Computed band gap and effective hole mass for crystals that contain silicon

Calculated values of the band gap and effective hole mass for 17 crystals that contain silicon are summarized below. The calculations used PBE+D3 as implemented in CP2K. Prior to these calculations, the structures were relaxed with PBEsol. The column for the mean atomic mass is derived from the formula rather than from the calculations.

```
crystal            band gap (eV)  hole mass (mₑ)  mean atomic mass (u)
Si3Ge3N8 (Pm)               3.48             1.2                 29.59
Si2P2O (Cmc2_1)             1.38             0.7                 26.82
Si3SnO8 (R3m)               3.18             2.0                 27.58
Si2Se3S (C2)                2.30             0.9                 54.19
Si2N2O (Cmc2_1)             5.78             2.2                 20.04
SiSnC2 (P6_3mc)             1.68             0.5                 42.70
SiGe2SnO8 (Pm)              1.61             1.5                 35.00
Si2SeS3 (C2)                2.71             1.1                 38.55
Si3SnO8 (P2)                3.59             1.3                 27.58
SiTeO4 (Cmmm)               0.34             0.5                 36.61
Si2As2O (Cmc2_1)            1.09             0.6                 44.40
Zn4Si2GeSnN8 (P1)           2.06             0.7                 38.82
SiGe3O8 (R-3)               1.48             0.8                 31.16
SnSiO4 (C222_1)             3.08             3.3                 35.13
SnSiO4 (Pnc2)               2.29             1.9                 35.13
SiCO4 (C222_1)              6.50             1.9                 17.35
Si3SnO8 (Immm)              3.44             1.4                 27.58
```

- In general, the effective hole mass is larger where the band gap is larger, with some exceptions.
- Si3Ge3N8 runs against this trend. Its band gap is larger than that of SnSiO4 (Pnc2) (3.48 eV against 2.29 eV), yet its effective hole mass is smaller (1.2 mₑ against 1.9 mₑ).
- For Si2N2O 2.2 mₑ, Si2P2O 0.7 mₑ, Si2As2O 0.6 mₑ, which varies one element down a group of the periodic table, each step lowers the effective hole mass.